**Band gaps for crystals that contain boron**

This table holds calculated band gaps for 17 crystals that contain boron. The calculations used LDA as implemented in ABINIT 10.8.3. All structures had been relaxed with r2SCAN prior to the calculations. Mean atomic mass: from the formula, not computed.

| crystal | mean atomic mass (u) | band gap (eV) |
|---|---|---|
| TaB2 (I4_1/amd) | 68 | 0.00 |
| HfB2 (P6/mmm) | 67 | 0.00 |
| InBN2 (P3m1) | 38 | 0.00 |
| NbB2 (I4_1/amd) | 38 | 0.00 |
| TaGe2B (P3m1) | 84 | 0.00 |
| TaSn2B (P3m1) | 107 | 0.00 |
| InBAsP (Pmn2_1) | 58 | 0.15 |
| GaB3P4 (Cm) | 28 | 0.37 |
| B2SbP (R3m) | 44 | 0.39 |
| B3SbAsP (Cm) | 43 | 0.65 |
| B4PN3 (Pm) | 15 | 0.96 |
| ScBN2 (P3m1) | 21 | 1.39 |
| ScGa2BN4 (P3m1) | 31 | 2.08 |
| ScAl2B5N8 (Cm) | 17 | 2.27 |
| Ga3B2N5 (I-4m2) | 30 | 3.00 |
| AlBN2 (P3m1) | 16 | 3.61 |
| Al2BN3 (P6_3mc) | 18 | 4.37 |

A higher mean atomic mass mostly goes with a smaller band gap in this table. Compare Ga3B2N5 and B4PN3: mean atomic mass 30 u against 15 u, band gap 3.00 eV against 0.96 eV. Despite the higher mean atomic mass, Ga3B2N5 has the larger band gap.